Crystals of space group P4/mmm that contain selenium, calculated formation energy and longitudinal speed of sound

Calculations with PBEsol in Quantum ESPRESSO gave formation energy and longitudinal speed of sound for 7 crystals of space group P4/mmm that contain selenium, as tabulated below.

| crystal | formation energy (eV/atom) | longitudinal speed of sound (km/s) |
|---|---|---|
| Hg2SeS | -0.072 | 3.3 |
| Pb2SeS | -0.541 | 3.5 |
| Cd3SnSe4 | -0.473 | 3.9 |
| GeSnSe2 | -0.304 | 4.3 |
| Mg3ZnSe4 | -1.035 | 5.2 |
| Mg2SeS | -1.358 | 6.2 |
| BaYSe2F | -2.550 | 4.5 |

Formation energy generally runs against longitudinal speed of sound: crystals whose longitudinal speed of sound is higher mostly have a lower formation energy. GeSnSe2 and Pb2SeS do not fit this pattern. Longitudinal speed of sound is higher for GeSnSe2 (4.3 km/s against 3.5 km/s), while its formation energy is higher (-0.304 eV/atom against -0.541 eV/atom). At the top of the longitudinal speed of sound range is Mg2SeS with 6.2 km/s. At the bottom is Hg2SeS with 3.3 km/s.